**Table of distance to the site's neighbours and change in volume per atom for point defects in crystals that contain nitrogen**

This table holds distance to the site's neighbours and change in volume per atom for 12 point defects in crystals that contain nitrogen. The values come from PBE calculations run in CP2K.

| crystal | crystal structure | defect | mean distance to neighbours (Å) | change in volume (%) |
|---|---|---|---|---|
| Li4IN | R-3m | 25% Ni | 1.800 | -2.097 |
| TiSiN2O | Cm | 25% F | 1.949 | -0.254 |
| AlGaAsN | P3m1 | 25% Zn | 1.986 | -2.350 |
| Si2GeSn3N8 | Pm | 12.5% C | 2.069 | 1.524 |
| ScAlGa2N4 | P-42m | Y-doped, cell of 32 atoms | 2.230 | 3.613 |
| TaWCN | Pmm2 | 25% Nb | 2.252 | 0.252 |
| Cs3Y3N2 | P-62m | C-doped, cell of 24 atoms | 2.311 | 0.915 |
| Zr7HfN8 | I4/mmm | 14.3% Sn | 2.342 | 3.115 |
| Y2Sc3N5 | Immm | 10% C | 2.364 | 1.104 |
| Sc3GaN4 | R-3m | 6.25% S | 2.402 | 3.381 |
| TaNb5N6 | R32 | 5% Bi | 2.463 | 1.868 |
| WMoN2 | P3m1 | 25% S, −1.6% biaxial strain in the (0001) plane | 2.537 | 8.205 |

Crystals with a larger change in volume per atom mostly have a larger distance to the site's neighbours as well. An exception appears with Y-doped ScAlGa2N4 (change in volume per atom 3.613 %, distance to the site's neighbours 2.230 Å) and Y2Sc3N5 with 10% C (change in volume per atom 1.104 %, distance to the site's neighbours 2.364 Å): the crystal with the larger change in volume per atom, Y-doped ScAlGa2N4, has the smaller distance to the site's neighbours. Of all entries, WMoN2 with 25% S has the largest change in volume per atom (8.205 %) and AlGaAsN with 25% Zn the smallest change in volume per atom (-2.350 %).